Debye temperature, elastic constant C44 and Young's modulus of crystals that contain cadmium

Listed are 9 crystals that contain cadmium with their Debye temperature, elastic constant C44 and Young's modulus, as calculated with MACE-MPA-0 in MACE 0.3.16. Unlike the other quantities, the mean atomic mass is taken from the formula rather than calculated.

| crystal | structure | mean atomic mass (u) | elastic Debye temperature (K) | C44 (GPa) | Young's modulus (GPa) |
|---|---|---|---|---|---|
| LaCd2SbO6 | R-3 | 58 | 396.85 | 52.98 | 146.83 |
| Mn2CdFe4Sn | R-3m | 71 | 301.46 | 35.77 | 106.70 |
| MgCd4O5 | R3m | 55 | 253.96 | 16.25 | 57.83 |
| HgCdSe2 | P4/mmm | 118 | 185.72 | 19.67 | 55.46 |
| CdSnAs2 | I-42d | 95 | 177.41 | 19.30 | 39.11 |
| Cd3PbTe4 | Pm-3m | 132 | 170.29 | 14.76 | 47.79 |
| CaCdHg6S8 | P-42m | 101 | 159.18 | 17.97 | 34.26 |
| ScCdSbS | R3m | 78 | 147.00 | 11.30 | 21.83 |
| Cd2Pt | antifluorite | 140 | 140.14 | 16.18 | 40.20 |

Crystals with a higher Debye temperature generally have a higher elastic constant C44. The tendency does not hold for MgCd4O5 and CdSnAs2: the Debye temperature of MgCd4O5 is higher (253.96 K against 177.41 K), while its elastic constant C44 is lower (16.25 GPa against 19.30 GPa). Among these crystals the elastic constant C44 is highest for LaCd2SbO6 (52.98 GPa) and lowest for ScCdSbS (11.30 GPa).